Maximum zone-centre phonon frequency without LO shift and formation energy for a set of crystals that contain aluminium

The table below lists the maximum zone-centre phonon frequency without LO shift and formation energy of 20 crystals that contain aluminium. All values were calculated with MACE-MPA-0 in MACE.

```json
[
  {"crystal": "ZrAl2O5 (Cmcm)", "max. phonon at Γ, no LO shift (cm⁻¹)": 816, "formation energy (eV/atom)": -3.2369},
  {"crystal": "LuAlO3 (R-3c)", "max. phonon at Γ, no LO shift (cm⁻¹)": 754, "formation energy (eV/atom)": -3.4666},
  {"crystal": "YScAlN3 (I4mm)", "max. phonon at Γ, no LO shift (cm⁻¹)": 686, "formation energy (eV/atom)": -1.3873},
  {"crystal": "BaAl2SnO6 (I-42m)", "max. phonon at Γ, no LO shift (cm⁻¹)": 657, "formation energy (eV/atom)": -2.4371},
  {"crystal": "Sc7AlN8 (C2/m)", "max. phonon at Γ, no LO shift (cm⁻¹)": 652, "formation energy (eV/atom)": -1.8289},
  {"crystal": "NbAlPb2O6 (Pmm2)", "max. phonon at Γ, no LO shift (cm⁻¹)": 651, "formation energy (eV/atom)": -2.2370},
  {"crystal": "YScAlN3 (P3m1)", "max. phonon at Γ, no LO shift (cm⁻¹)": 649, "formation energy (eV/atom)": -1.5006},
  {"crystal": "HfAlCN (R3m)", "max. phonon at Γ, no LO shift (cm⁻¹)": 645, "formation energy (eV/atom)": -0.8728},
  {"crystal": "LaY2AlO6 (P3m1)", "max. phonon at Γ, no LO shift (cm⁻¹)": 644, "formation energy (eV/atom)": -3.2241},
  {"crystal": "Sc2AlInO6 (R3)", "max. phonon at Γ, no LO shift (cm⁻¹)": 634, "formation energy (eV/atom)": -3.0192},
  {"crystal": "TiAl6Co (P-6m2)", "max. phonon at Γ, no LO shift (cm⁻¹)": 430, "formation energy (eV/atom)": -0.2001},
  {"crystal": "Al2Co2CuIr (P-4m2)", "max. phonon at Γ, no LO shift (cm⁻¹)": 376, "formation energy (eV/atom)": 0.0482},
  {"crystal": "Al6Co5Rh (P4/mmm)", "max. phonon at Γ, no LO shift (cm⁻¹)": 374, "formation energy (eV/atom)": -0.6799},
  {"crystal": "Al3CoNiIr (P3m1)", "max. phonon at Γ, no LO shift (cm⁻¹)": 338, "formation energy (eV/atom)": -0.7224},
  {"crystal": "AlGaInAs3 (P3m1)", "max. phonon at Γ, no LO shift (cm⁻¹)": 334, "formation energy (eV/atom)": -0.3349},
  {"crystal": "Al4SbAs3 (Cm)", "max. phonon at Γ, no LO shift (cm⁻¹)": 328, "formation energy (eV/atom)": -0.3830},
  {"crystal": "TiNbAl2 (Pmmm)", "max. phonon at Γ, no LO shift (cm⁻¹)": 305, "formation energy (eV/atom)": -0.3849},
  {"crystal": "LiLu4AlTe8 (F-43m)", "max. phonon at Γ, no LO shift (cm⁻¹)": 297, "formation energy (eV/atom)": -1.1507},
  {"crystal": "Sc2AlGa (Cmmm)", "max. phonon at Γ, no LO shift (cm⁻¹)": 290, "formation energy (eV/atom)": -0.5147},
  {"crystal": "AlIn5Pt3 (P3m1)", "max. phonon at Γ, no LO shift (cm⁻¹)": 207, "formation energy (eV/atom)": -0.5257}
]
```

The maximum zone-centre phonon frequency without LO shift ranges from 207 cm⁻¹ for AlIn5Pt3 to 816 cm⁻¹ for ZrAl2O5. A higher maximum zone-centre phonon frequency without LO shift usually goes together with a lower formation energy in this table. TiAl6Co and LiLu4AlTe8 run against this tendency. TiAl6Co has the higher maximum zone-centre phonon frequency without LO shift (430 cm⁻¹ against 297 cm⁻¹), yet its formation energy is higher (-0.2001 eV/atom against -1.1507 eV/atom). A mean maximum zone-centre phonon frequency without LO shift of 693 cm⁻¹ is found for the 6 crystals that contain oxygen. The rest of the table gives a mean of 422 cm⁻¹.